Computed values for films that contain titanium: mean nearest-neighbour distance and surface energy

The following table gathers 15 films that contain titanium. For each of them, the mean nearest-neighbour distance and surface energy were obtained by calculation with PET-OMat-S in UPET.

```
crystal        crystal structure    film  mean nearest-neighbour distance (Å)  surface energy (J/m²)
ZrTi2(10-10)              P6/mmm   4.0 Å                                2.694                  1.890
TiSi(010)                   Cmmm   8.2 Å                                2.640                  1.026
Ti2AlCu(001)              P2_1/m  22.5 Å                                2.634                  2.093
TiGe2(001)                  Fddd   4.4 Å                                2.596                  1.204
LaTiSi2(110)              Pmn2_1  10.1 Å                                2.593                  0.917
ZrTiSi2(010)              Pmn2_1   6.8 Å                                2.522                  2.209
TiAlNi2(110)             Heusler   4.2 Å                                2.400                  1.771
TiCrP(10-10)               P-62m  16.6 Å                                2.394                  2.362
TiC(110)               rock salt  19.9 Å                                2.132                  3.346
HfTiN(010)                  Cmmm   7.5 Å                                2.125                  2.241
ZrTi5N6(100)                C2/m   6.4 Å                                2.113                  1.304
Ti2Mo2CN(100)              I-4m2   6.3 Å                                2.015                  1.830
Ti3Cr2N5(100)               C2/m   4.2 Å                                1.867                  2.113
TiO2(100)                 rutile   4.6 Å                                1.828                  0.552
TiSiO4(100)                 Cmmm  15.7 Å                                1.806                  0.668
```

The surface energy and the mean nearest-neighbour distance do not appear to be related in any clear way for these crystals. For Ti2AlCu(001) the surface energy is 2.093 J/m², for Ti3Cr2N5(100) it is 2.113 J/m², hardly different. The mean nearest-neighbour distance of the two, 2.634 Å and 1.867 Å, differs clearly. The largest mean nearest-neighbour distance in the table belongs to ZrTi2(10-10) (2.694 Å), the smallest to TiSiO4(100) (1.806 Å).